# Calculated maximum shift of a host atom and outward shift of the neighbours of point defects in crystals that contain molybdenum

Each of the 15 point defects in crystals that contain molybdenum in this table comes with its maximum shift of a host atom and outward shift of the neighbours, as calculated with SevenNet-0+D3(BJ) in SevenNet.

| crystal | crystal structure | defect | max. shift of a host atom (Å) | mean outward shift of neighbours (Å) |
|---|---|---|---|---|
| Mo2TeSeS2 | P3m1 | S-on-Se antisite, −3% biaxial strain in the (0001) plane, cell of 24 atoms | 0.023 | -0.023 |
| Mo2TeSe2S | P3m1 | Se-on-S antisite, cell of 24 atoms | 0.036 | 0.030 |
| WMoTe2S2 | P3m1 | Mo-on-W antisite, cell of 24 atoms | 0.048 | 0.001 |
| MoSeS | P-6m2 | Mo vacancy (next to 6 S), cell of 23 atoms | 0.048 | -0.020 |
| MoS2 | P6_3/mmc | Mo vacancy, +1.5% biaxial strain in the (0001) plane, cell of 23 atoms | 0.053 | -0.036 |
| W3MoSe5S3 | P3m1 | S-on-Se antisite (site 2 of 5), cell of 36 atoms | 0.061 | -0.060 |
| Mo4Te2SeS5 | P3m1 | S vacancy (site 4 of 5), cell of 35 atoms | 0.069 | -0.036 |
| WMo3S8 | Pmm2 | S vacancy (site 2 of 4), cell of 23 atoms | 0.078 | -0.036 |
| WMo3SeS7 | P3m1 | S vacancy (site 2 of 7), cell of 47 atoms | 0.092 | -0.054 |
| W2Mo2SeS7 | Cm | Se-on-W antisite (next to 6 S), cell of 24 atoms | 0.095 | 0.053 |
| Mo4Se3S5 | P3m1 | Mo vacancy (site 2 of 4), cell of 35 atoms | 0.121 | -0.120 |
| MoSe2 | P6_3/mmc | Se vacancy, cell of 23 atoms | 0.121 | -0.059 |
| W3MoSe8 | P-6m2 | Se vacancy (site 4 of 4), cell of 35 atoms | 0.146 | 0.017 |
| WMoTeSe3 | P3m1 | Se vacancy (site 3 of 3), cell of 23 atoms | 0.255 | 0.071 |
| CdMoSnO6 | P312 | O vacancy, cell of 26 atoms | 0.271 | 0.224 |

- Of all the crystals here, the O vacancy in CdMoSnO6 has the largest outward shift of the neighbours (0.224 Å) and the Mo vacancy in Mo4Se3S5 the smallest (-0.120 Å).
- Knowing the outward shift of the neighbours of a crystal here tells you little about its maximum shift of a host atom.
- Averaged over the 11 crystals that contain sulfur, the outward shift of the neighbours is -0.027 Å. Averaged over all the others, it is 0.063 Å.